Here we look at 7 crystals of space group I-42d. Their lattice parameter a and band gap, given in the table, come from calculations with optB88-vdW carried out in CP2K 2026.2.

| crystal | a (Å) | band gap (eV) |
|---|---|---|
| GaCuSe2 | 5.702 | 0.0 |
| CdSnSb2 | 6.683 | 0.0 |
| GeSnN2 | 5.642 | 0.2 |
| ZnGeP2 | 5.527 | 1.0 |
| GaAlP2 | 5.507 | 1.8 |
| SiS2 | 5.435 | 3.1 |
| SiO2 | 4.846 | 6.6 |

The band gap and the lattice parameter a tend to move in opposite directions: where the band gap is larger, the lattice parameter a is usually smaller.